# Computed net spin moment per atom, density and volume per atom for a set of crystals of space group P6_3/mmc

Calculated values (r2SCAN+rVV10, the unnamed code) of the net spin moment per atom, density and volume per atom for 7 crystals of space group P6_3/mmc follow. The formula alone determines the mean atomic mass given in the table.

```
crystal    net moment per atom (μB)  density (g/cm³)  volume per atom (Å³)  mean atomic mass (u)
RbFeCl3                        0.80             3.33                  24.7                  49.5
VS2                            0.33             3.60                  17.7                  38.4
VTe2                           0.33             6.47                  26.2                 102.0
Cr2AlN                         1.12             5.24                  11.5                  36.2
Rb3Mo2Cl9                      0.29             3.45                  26.4                  54.8
Rb3Cr2Cl9                      0.43             3.12                  25.8                  48.5
VSe2                           0.33             5.61                  20.6                  69.6
```

Where the mean atomic mass is higher, the volume per atom is mostly larger too. VSe2 goes against this: its mean atomic mass is higher than that of Rb3Cr2Cl9 (69.6 u against 48.5 u), yet its volume per atom is smaller (20.6 Å³ against 25.8 Å³).